**Volume per atom and Fermi velocity of crystals of space group P6/mmm**

Here we present volume per atom and Fermi velocity for 9 crystals of space group P6/mmm, all calculated with LDA in GPAW.

<table>
<tr><th>crystal</th><th>volume per atom (Å³)</th><th>mean Fermi velocity (×10⁵ m/s)</th></tr>
<tr><td>SrIn2</td><td>27.4</td><td>7.83</td></tr>
<tr><td>BaSi2</td><td>23.8</td><td>5.67</td></tr>
<tr><td>NaHg2</td><td>22.0</td><td>9.60</td></tr>
<tr><td>ScAl2</td><td>17.4</td><td>5.39</td></tr>
<tr><td>ScGa2</td><td>16.6</td><td>5.67</td></tr>
<tr><td>TaAl2</td><td>15.6</td><td>4.26</td></tr>
<tr><td>Zn</td><td>13.8</td><td>12.35</td></tr>
<tr><td>YB2</td><td>11.5</td><td>5.90</td></tr>
<tr><td>LuB2</td><td>10.6</td><td>6.89</td></tr>
</table>

In this table, the Fermi velocity and the volume per atom show no clear relation. Among these crystals, SrIn2 has the largest volume per atom (27.4 Å³) and LuB2 the smallest (10.6 Å³).